For 15 crystals that contain platinum, we report the formation energy and maximum zone-centre phonon frequency without LO shift as obtained from calculations with SevenNet-0, run in SevenNet 0.13.0.

```
crystal                formation energy (eV/atom)  max. phonon at Γ, no LO shift (cm⁻¹)
GaPt2W (Heusler)                            -0.23                                135.35
AgPtMo2 (Pmm2)                               0.05                                181.41
AgPt2Ru (P3m1)                               0.20                                203.88
Cu2Pt3 (P-3m1)                               0.09                                214.05
NiPtIr2Ge4 (Pm)                             -0.40                                217.78
Cu3Pt2 (P-3m1)                               0.09                                229.14
Ni2PdPt (P2/m)                               0.01                                242.35
Cu5Pt3 (P-6m2)                               0.02                                256.84
PdPt3SiGe3 (Pm)                             -0.53                                297.72
PdPtSi2 (Pmn2_1)                            -0.62                                325.56
Pt8Si7Ge (Pm)                               -0.66                                352.66
Pt8Si7Ge (Cm)                               -0.65                                360.26
CoPtSi (half-Heusler)                       -0.49                                360.71
Pt2SiGe (Pmn2_1)                            -0.61                                362.15
CdPtF6 (R-3m)                               -1.56                                578.97
```

In general, the maximum zone-centre phonon frequency without LO shift runs against the formation energy: where the formation energy is higher, the maximum zone-centre phonon frequency without LO shift is usually lower. Set against GaPt2W, Cu3Pt2 breaks the pattern: with 0.09 eV/atom its formation energy is higher than the -0.23 eV/atom of GaPt2W, but with 229.14 cm⁻¹ its maximum zone-centre phonon frequency without LO shift is higher than the 135.35 cm⁻¹ of GaPt2W. Among the crystals listed, the highest maximum zone-centre phonon frequency without LO shift belongs to CdPtF6 (578.97 cm⁻¹) and the lowest maximum zone-centre phonon frequency without LO shift to GaPt2W (135.35 cm⁻¹).